### Computed change in volume per atom, distance to the site's neighbours and density of states near the Fermi level of point defects in crystals that contain niobium

In the following table you will find 6 point defects in crystals that contain niobium together with their change in volume per atom, distance to the site's neighbours and density of states near the Fermi level. All of these numbers were calculated with WC in GPAW.

```
crystal	crystal structure	defect	change in volume (%)	mean distance to neighbours (Å)	DOS within 0.4 eV of the Fermi level (states/eV per atom)
Nb	bcc	12.5% V	-3.0	2.8085	1.389
Nb3Ir	Pm-3n	25% Pt	0.4	2.8793	0.829
TiNbN2	Pmm2	25% C	2.0	2.1978	0.656
NbRh3	Cu3Au type	16.7% Pd	0.8	2.7373	0.646
Nb2AlCu	Pmmm	25% Zn, +1% biaxial strain in the (001) plane	0.9	2.8203	0.613
NbN	WC type	25% Sn, +0.75% biaxial strain in the (0001) plane	3.7	2.3280	0.280
```

The distance to the site's neighbours ranges from 2.1978 Å for TiNbN2 with 25% C to 2.8793 Å for Nb3Ir with 25% Pt. Crystals with a larger change in volume per atom mostly have a smaller distance to the site's neighbours. Nb3Ir with 25% Pt and Nb with 12.5% V go against this: with 0.4 % against −3.0 %, Nb3Ir with 25% Pt has the larger change in volume per atom, while its distance to the site's neighbours (2.8793 Å) is larger than that of Nb with 12.5% V (2.8085 Å).